The table lists the electron affinity, minimum direct gap and ionisation energy of 12 films with (010) faces that contain tin, which I calculated with HSE06 in VASP. The calculations start from structures previously relaxed with PBE.

| crystal | crystal structure | film | electron affinity (eV) | minimum direct gap (eV) | ionisation energy (eV) |
|---|---|---|---|---|---|
| GeSnO4(010) | Cmmm | 13.3 Å | 6.35 | 2.33 | 8.58 |
| Si4GeSn(010) | Imm2 | 8.1 Å, H-capped | 3.32 | 1.58 | 4.90 |
| GeSnSb2Te5(010) | Cm | 12.4 Å | 4.01 | 0.80 | 4.81 |
| SnO2(010) | Pbcn | 11.7 Å | 6.05 | 2.53 | 8.49 |
| SiGe3Sn2(010) | Cm | 6.4 Å, H-capped | 3.23 | 2.19 | 5.13 |
| GeSn(010) | Imm2 | 7.2 Å, H-capped | 4.23 | 0.67 | 4.90 |
| SnPbTeS(010) | Cm | 4.4 Å | 3.29 | 1.96 | 5.10 |
| SiGeSn(010) | Cm | 6.3 Å, H-capped | 3.11 | 2.12 | 5.15 |
| GeSnN2(010) | Ima2 | 3.9 Å | 3.67 | 2.08 | 5.44 |
| TiSnO4(010) | Cmmm | 10.1 Å | 5.18 | 3.03 | 8.21 |
| Sn2Pb3S5(010) | C2/m | 8.4 Å | 3.23 | 1.78 | 4.92 |
| Ge2SnTe3(010) | Cm | 4.3 Å | 3.90 | 1.09 | 4.96 |

Of all entries, GeSnO4(010) shows the highest ionisation energy, at 8.58 eV, while the lowest ionisation energy belongs to GeSnSb2Te5(010), at 4.81 eV. In general, where the minimum direct gap is larger, the ionisation energy tends to be higher too.

SiGe3Sn2(010) and GeSnN2(010) go against this. SiGe3Sn2(010) has the larger minimum direct gap of the two (2.19 eV against 2.08 eV), but its ionisation energy of 5.13 eV is lower than the 5.44 eV of GeSnN2(010). The mean ionisation energy is 8.43 eV for the 3 crystals that contain oxygen and 5.03 eV for the remaining ones.